### Minimum optical phonon frequency and volume per atom of crystals of space group F-43m: calculated values

The minimum optical phonon frequency and volume per atom of 14 crystals of space group F-43m are given below. These values come from calculations with MACE-MPA-0 in MACE 0.3.16. Note on the mass column: it comes from the formula alone, not from the calculations.

<table>
<tr><th>crystal</th><th>mean atomic mass (u)</th><th>min. optical phonon at Γ (cm⁻¹)</th><th>volume per atom (Å³)</th></tr>
<tr><td>Ni2CuAg</td><td>72.2</td><td>142.5</td><td>12.989</td></tr>
<tr><td>AlCdNiCu</td><td>65.4</td><td>121.9</td><td>14.321</td></tr>
<tr><td>MnCoPtGe</td><td>95.4</td><td>115.4</td><td>13.749</td></tr>
<tr><td>LiMgAuSn</td><td>86.7</td><td>96.2</td><td>18.698</td></tr>
<tr><td>MnCoAuGe</td><td>95.9</td><td>84.5</td><td>14.608</td></tr>
<tr><td>Mg2InPd</td><td>67.5</td><td>81.2</td><td>18.561</td></tr>
<tr><td>Li5BiO</td><td>37.1</td><td>72.1</td><td>17.729</td></tr>
<tr><td>SrTiSnPbS6</td><td>65.4</td><td>-148.5</td><td>23.271</td></tr>
<tr><td>BeSO4</td><td>17.5</td><td>-160.6</td><td>15.007</td></tr>
<tr><td>SrCaScTcO6</td><td>36.6</td><td>-178.7</td><td>12.945</td></tr>
<tr><td>BaCaYBiO6</td><td>57.1</td><td>-199.1</td><td>16.077</td></tr>
<tr><td>CaZrHfPbO6</td><td>61.3</td><td>-207.5</td><td>14.383</td></tr>
<tr><td>SrNdTaZnO6</td><td>57.4</td><td>-257.3</td><td>13.043</td></tr>
<tr><td>SrScTaZnO6</td><td>47.5</td><td>-326.2</td><td>12.670</td></tr>
</table>

There is a general trend between the minimum optical phonon frequency and the mean atomic mass. It is not strict, but a higher minimum optical phonon frequency mostly means a higher mean atomic mass. An example against the trend is Li5BiO compared with CaZrHfPbO6. With 72.1 cm⁻¹ against -207.5 cm⁻¹, Li5BiO has the higher minimum optical phonon frequency. Its mean atomic mass, however, is lower: 37.1 u against 61.3 u. Likewise, BeSO4 does not follow the tendency when set beside SrNdTaZnO6. Its minimum optical phonon frequency of -160.6 cm⁻¹ is higher than the -257.3 cm⁻¹ of SrNdTaZnO6. Its mean atomic mass of 17.5 u is nevertheless lower than the 57.4 u of SrNdTaZnO6. Look at the column for the minimum optical phonon frequency. Its largest entry, 142.5 cm⁻¹, is that of Ni2CuAg. Its smallest entry, -326.2 cm⁻¹, is that of SrScTaZnO6. Of the crystals in the table, 7 contain oxygen. Their average minimum optical phonon frequency is -179.6 cm⁻¹. For the remaining crystals the average is 70.5 cm⁻¹. Look at the signs of the phonon frequencies in the table. A negative value marks an imaginary frequency. Such a frequency tells us that this form of the structure is not stable.